### Crystals that contain selenium: band gaps

Calculations with PBEsol in FLEUR gave the band gaps shown here. The table contains 9 crystals that contain selenium. These calculations start from structures relaxed with r2SCAN+D3(BJ). The mean atomic mass was taken from the formula, not from the calculations.

```
crystal     structure  band gap (eV)  mean atomic mass (u)
NbPtSe2S2        P3m1           0.00                  85.0
Bi3SbSe4S2         Cm           0.26                 112.9
ScInSe3          P3m1           1.02                  79.3
In2TeSe         P-3m1           0.15                 109.1
TaMoSeS3         P3m1           0.00                  75.3
HfPtSe2S2        P3m1           0.34                  99.3
NbWSe4          P-6m2           0.00                  98.8
Ga4In4Se7S       P3m1           0.47                  82.7
Sb2TeSe2         C2/m           0.00                 105.8
```

The 3 crystals that contain indium have a mean band gap of 0.55 eV. The other crystals have a mean of 0.10 eV. Knowing the band gap of a crystal here gives no clear hint about its mean atomic mass.

Not every crystal listed here is known to be synthesizable. Some exist only as calculated structures.